For each of 12 crystals that contain selenium the table gives density of states near the Fermi level and volume per atom from r2SCAN calculations run in GPAW.

```
crystal	DOS within 0.2 eV of the Fermi level (states/eV per atom)	volume per atom (Å³)
Mg3SnTe2Se2 (Pmmm)	0.04	25.4
HgSnTeSe (Pmm2)	0.18	29.0
Zn2TeSe (R-3m)	0.27	21.1
IrSe2 (rutile)	1.12	20.7
NaCu4Se3 (P4/mmm)	0.37	18.4
HgPbSeS (P4/mmm)	0.23	25.1
CdPbSeS (P4/mmm)	0.11	24.8
NiSe (NiAs type)	0.63	15.2
AgAu3Se2 (R-3m)	0.45	20.7
CdPtTeSe (P4/mmm)	0.32	22.2
CoCu2PbSe4 (I-42m)	0.32	23.4
HfTiSe4 (Cmmm)	0.09	24.4
```

IrSe2 has the highest density of states near the Fermi level in the table (1.12 states/eV per atom), and Mg3SnTe2Se2 has the lowest density of states near the Fermi level (0.04 states/eV per atom). Sorting by density of states near the Fermi level roughly reverses the order by volume per atom, with smaller volumes per atom mostly among crystals of higher density of states near the Fermi level. The tendency fails for HgSnTeSe compared with HfTiSe4. Its density of states near the Fermi level is higher (0.18 states/eV per atom against 0.09 states/eV per atom), but its volume per atom is larger (29.0 Å³ against 24.4 Å³).